For 18 crystals of two elements, the bulk modulus, mean nearest-neighbour distance, Fermi velocity and elastic constant C44 were obtained from PBEsol calculations in VASP and are collected in the following table.

```
crystal             bulk modulus (GPa)  mean nearest-neighbour distance (Å)  mean Fermi velocity (×10⁵ m/s)  C44 (GPa)
Re2Si (I4/mmm)                   341.2                                 2.55                           6.515     160.90
TaRh (P4/mmm)                    262.3                                 2.77                           6.265     123.55
Nb2Si (CdI2 type)                162.3                                 2.53                           5.727      77.24
CuIr (P-3m1)                     253.5                                 2.58                           4.072      73.30
Cu2Mo (P6/mmm)                   210.4                                 2.44                           2.948      63.49
AlRh (NiAs type)                 189.1                                 2.56                           5.098      61.98
AuRu (WC type)                   246.3                                 2.76                           3.266      55.04
NiN (zinc blende)                238.4                                 1.85                           4.951      49.40
Zn3Pt (P-6m2)                    128.6                                 2.65                           7.546      45.07
CuO (zinc blende)                158.6                                 1.93                           2.831      35.31
LiAg (I4_1/amd)                   53.0                                 2.77                           8.873      35.19
MgCu2 (P6/mmm)                    94.1                                 2.54                          10.305      30.70
NiS (rock salt)                  157.6                                 2.33                           6.968      30.53
Au2Sn (I4/mmm)                   110.4                                 2.82                          11.413      27.27
Mg3Hg (Cu3Au type)                46.9                                 3.08                          10.571      26.01
NiSe (zinc blende)               102.2                                 2.27                           5.483      14.48
Sr2N (R-3m)                       27.5                                 2.58                           4.587       2.44
VSe (rock salt)                   79.8                                 2.60                           2.041       1.27
```

The highest elastic constant C44 in the table is found for Re2Si (160.90 GPa), and the lowest for VSe (1.27 GPa). A tendency for the elastic constant C44 to be higher in crystals whose bulk modulus is higher can be seen in the table. An exception is found for AuRu and Nb2Si. The bulk modulus of AuRu is higher (246.3 GPa against 162.3 GPa), yet its elastic constant C44 is lower (55.04 GPa against 77.24 GPa).